Crystals of space group C2/m: longitudinal speed of sound, volume per atom, Debye temperature and Poisson's ratio

Calculated values of longitudinal speed of sound, volume per atom, Debye temperature and Poisson's ratio are given below for 11 crystals of space group C2/m. All calculations used PET-OMat-S and were run in UPET 0.3.1.

| crystal | longitudinal speed of sound (km/s) | volume per atom (Å³) | elastic Debye temperature (K) | Poisson's ratio |
|---|---|---|---|---|
| TiNbAl6 | 7.62 | 15.947 | 609 | 0.201 |
| VCrB2 | 9.70 | 8.698 | 970 | 0.176 |
| WMo5N6 | 7.86 | 10.066 | 701 | 0.243 |
| HfNb3N4 | 7.33 | 11.108 | 606 | 0.276 |
| TaMnO4 | 5.98 | 13.298 | 427 | 0.327 |
| MgCo2Sn2S2 | 4.24 | 17.773 | 302 | 0.271 |
| Ni2PbAs2H2O10 | 4.78 | 11.493 | 377 | 0.300 |
| AgHgPd2 | 3.58 | 17.306 | 212 | 0.368 |
| La2AlFeO6 | 5.88 | 11.816 | 522 | 0.195 |
| Ni3P2Cl2 | 5.12 | 15.141 | 342 | 0.338 |
| Co2IrRu | 5.44 | 12.631 | 462 | 0.218 |

A higher Debye temperature tends to go with a lower Poisson's ratio, although not in every case. This does not hold for every pair. WMo5N6 has the higher Debye temperature (701 K against 522 K for La2AlFeO6), yet its Poisson's ratio is higher: 0.243 against 0.195. Another exception concerns TaMnO4 and MgCo2Sn2S2. Although TaMnO4 has the higher Debye temperature of the two, 427 K as opposed to 302 K, its Poisson's ratio of 0.327 is higher than the 0.271 found for MgCo2Sn2S2. At the top of the range for Poisson's ratio is AgHgPd2, with 0.368. At the bottom is VCrB2, with 0.176.